Crystals of space group I-4m2: band gaps

Here we compare 12 crystals of space group I-4m2. We calculate their band gaps with r2SCAN0, using VASP 6.6.1. PBE supplies the relaxed structures on which these calculations rest. The formula fixes the mean atomic mass, so no calculation enters it.

```
crystal    band gap (eV)  mean atomic mass (u)
HfTiSi2O8            5.1                 34.21
HfSi2GeO8            4.0                 36.27
HfSi2SnO8            5.5                 40.11
Sc2GeS4              2.2                 41.54
Al3As2P              3.0                 43.63
RbZn2AsS             1.8                 64.64
Ga3As2P              2.3                 65.00
GaIn2P3              2.3                 65.38
Sc2GeSe4             2.2                 68.35
Al2B3Sb5             1.4                 69.52
GaIn2As3             1.0                 87.35
GaIn2Sb3             0.8                110.77
```

HfSi2SnO8 has the largest band gap in the table, 5.5 eV, and GaIn2Sb3 has the smallest band gap, 0.8 eV. On the whole, the crystals with the higher mean atomic mass have the smaller band gap. Compare Ga3As2P and Sc2GeS4. The mean atomic mass of Ga3As2P is higher, 65.00 u against 41.54 u, but its band gap is larger: 2.3 eV against 2.2 eV.